Elastic constant C44 and Young's modulus for crystals that contain boron

The elastic constant C44 and Young's modulus of 7 crystals that contain boron in this table come from PET-OMat-S calculations in UPET. The atomic mass column is taken from the chemical formula alone.

| crystal | structure | C44 (GPa) | Young's modulus (GPa) | mean atomic mass (u) |
|---|---|---|---|---|
| CoRuB2 | I-4m2 | 97.56 | 228.21 | 45 |
| ScGaB2O6 | R-3 | 77.45 | 233.47 | 23 |
| Hf6SiSnB | P-6 | 88.60 | 174.87 | 137 |
| GaIn2BSb4 | R3m | 20.28 | 53.32 | 100 |
| BaZn2B2 | I4/mmm | 42.70 | 96.27 | 58 |
| In4BSb5 | R3m | 18.08 | 44.93 | 108 |
| Mg6Zn2BN | P4/mmm | 29.68 | 84.12 | 30 |

Where the elastic constant C44 is higher, the Young's modulus is usually higher too. CoRuB2 does not fit this trend. Its elastic constant C44 is higher than that of ScGaB2O6 (97.56 GPa against 77.45 GPa), yet its Young's modulus is lower (228.21 GPa against 233.47 GPa). Of all crystals here, ScGaB2O6 has the highest Young's modulus and In4BSb5 the lowest.